# Gallium-doped crystals: calculated change in volume per atom, distance to the site's neighbours and maximum gap near the Fermi level

The table below lists the calculated change in volume per atom, distance to the site's neighbours and maximum gap near the Fermi level of 9 gallium-doped crystals. All values were obtained with GFN1-xTB in tblite 0.8.0.

```
crystal   crystal structure                                                                defect  change in volume (%)  mean distance to neighbours (Å)  max. gap near the Fermi level (eV)
BP              zinc blende                                            Ga-doped, cell of 54 atoms                  3.14                             2.23                                 1.9
Si5SnC6                  Cm                                            Ga-doped, cell of 24 atoms                  1.56                             2.07                                 1.6
SiC                    Amm2     Ga-doped, +3% biaxial strain in the (001) plane, cell of 32 atoms                  0.97                             2.16                                 1.0
SiGe                   P3m1                                            Ga-doped, cell of 32 atoms                  0.82                             2.52                                 0.3
Si4Ge5Sn                 Cm                                            Ga-doped, cell of 30 atoms                  0.75                             2.54                                 0.3
GeC                    P3m1                                            Ga-doped, cell of 30 atoms                  0.61                             2.07                                 2.9
Si                 I4_1/amd     Ga-doped, +1% biaxial strain in the (001) plane, cell of 54 atoms                  0.49                             2.50                                 0.3
Si3SnC4                P3m1  Ga-doped, +1.5% biaxial strain in the (0001) plane, cell of 32 atoms                  0.01                             2.05                                 2.0
Si5Ge6Sn                 C2                                            Ga-doped, cell of 48 atoms                 -0.18                             2.55                                 0.3
```

The mean maximum gap near the Fermi level is 1.9 eV among the 4 crystals that contain carbon and 0.6 eV among the rest. In general, the maximum gap near the Fermi level is smaller where the distance to the site's neighbours is larger, although the trend is not strict. An exception is Ga-doped BP: its distance to the site's neighbours is larger than that of Ga-doped Si5SnC6 (2.23 Å against 2.07 Å), yet its maximum gap near the Fermi level is larger (1.9 eV against 1.6 eV).